## Table of density of states near the Fermi level and lattice parameter a for crystals of the WC type

Listed below are 12 crystals of the WC type with their density of states near the Fermi level and lattice parameter a, as calculated with LAK in VASP. The mean atomic mass listed for each crystal followed from its formula and was not computed.

```
crystal,mean atomic mass (u),DOS within 0.2 eV of the Fermi level (states/eV per atom),a (Å)
AlP,29,0.2,3.5716
ZrN,53,0.8,3.1634
NbN,53,0.1,2.9995
FeCo,57,1.8,2.4634
TiSe,63,0.2,3.4544
MoP,63,0.4,3.2608
InN,64,0.0,3.2508
ZrSe,85,0.1,3.6229
TaN,97,0.0,2.9595
HfS,105,0.1,3.4139
HfGa,124,1.0,3.1877
LuHf,177,1.1,3.3760
```

Between the lattice parameter a and the density of states near the Fermi level, the table revealed no consistent tendency. ZrSe showed the largest lattice parameter a in the table (3.6229 Å), while the smallest lattice parameter a, 2.4634 Å, was found for FeCo.